# Table: density, volume per atom and formation energy of crystals that contain sulfur

The table lists density, volume per atom and formation energy for 12 crystals that contain sulfur, calculated with PET-OMat-S+D3(BJ) in UPET. Only the mean atomic mass is not computed here. It is derived from the formula.

| crystal | structure | density (g/cm³) | volume per atom (Å³) | formation energy (eV/atom) | mean atomic mass (u) |
|---|---|---|---|---|---|
| Y2SeS2 | P-3m1 | 3.32 | 32.1 | -1.656 | 64 |
| Zn3Hg3Te5S | P3m1 | 6.76 | 30.1 | -0.230 | 122 |
| GaIn2Se2S | Cm | 5.05 | 26.8 | -0.534 | 82 |
| Sn2TeSe2S | P2/m | 5.88 | 26.1 | -0.324 | 93 |
| CdHg5S6 | P31m | 7.00 | 25.8 | -0.274 | 109 |
| CdS | P3m1 | 4.76 | 25.2 | -0.684 | 72 |
| GaInS2 | P-6m2 | 4.33 | 23.8 | -0.638 | 62 |
| SiS2 | Ibam | 2.15 | 23.8 | -0.753 | 31 |
| Sn2SeS3 | P-3m1 | 4.84 | 23.6 | -0.501 | 69 |
| Ga2SeS | P-6m2 | 4.52 | 23.0 | -0.629 | 63 |
| CdSnS3 | R-3 | 4.93 | 22.1 | -0.553 | 65 |
| ScHS2 | Cmc2_1 | 2.40 | 19.0 | -1.339 | 28 |

Of all entries, Zn3Hg3Te5S has the highest formation energy at -0.230 eV/atom, while Y2SeS2 has the lowest at -1.656 eV/atom. As a rule, though not without exceptions, a crystal with a higher formation energy also has a higher density. Not every pair follows this. For SiS2 the formation energy is -0.753 eV/atom, for Y2SeS2 it is -1.656 eV/atom, yet the density of SiS2, at 2.15 g/cm³, is lower than the 3.32 g/cm³ of Y2SeS2.